Crystals that contain silicon: calculated elastic constant C13 and maximum zone-centre phonon frequency without LO shift

The values below are elastic constant C13 and maximum zone-centre phonon frequency without LO shift of 6 crystals that contain silicon, computed with CHGNet 0.3.0 as implemented in the chgnet package.

| crystal | structure | C13 (GPa) | max. phonon at Γ, no LO shift (cm⁻¹) |
|---|---|---|---|
| Si3N4 | P6_3/m | 107.56 | 939 |
| WSiO4 | P-42_1m | 165.26 | 869 |
| WSi3Pb3O12 | R3 | 38.10 | 907 |
| Sr2MnSiO6 | P-3m1 | 28.31 | 723 |
| SiO2 | P4_2/mnm | 131.84 | 856 |
| SiO2 | rutile | 131.89 | 875 |

The maximum zone-centre phonon frequency without LO shift does not follow the elastic constant C13 in any clear way here. Of all entries, WSiO4 has the highest elastic constant C13, 165.26 GPa, and Sr2MnSiO6 the lowest, 28.31 GPa.